Using PBE0 within VASP, we calculated the density and lattice parameter a of 9 crystals with the rock-salt structure. The results are collected in the table. Unlike the other columns, the mean atomic mass is determined by the formula alone and not by the calculations.

| crystal | density (g/cm³) | a (Å) | mean atomic mass (u) |
|---|---|---|---|
| CdS | 5.9 | 5.464 | 72.2 |
| GaAs | 6.4 | 5.318 | 72.3 |
| PtSe | 12.7 | 5.230 | 137.0 |
| AlN | 4.2 | 4.031 | 20.5 |
| PbTe | 8.1 | 6.506 | 167.4 |
| HfB | 11.3 | 4.814 | 94.7 |
| CdSe | 6.9 | 5.698 | 95.7 |
| InPd | 9.3 | 5.413 | 110.6 |
| PbSe | 8.1 | 6.170 | 143.1 |

The lattice parameter a generally follows the mean atomic mass, being larger in crystals whose mean atomic mass is higher. This tendency is not without exceptions. Although PtSe has the higher mean atomic mass (137.0 u against 72.2 u for CdS), its lattice parameter a of 5.230 Å is smaller than that of CdS, 5.464 Å. The lattice parameter a ranges from 4.031 Å for AlN to 6.506 Å for PbTe.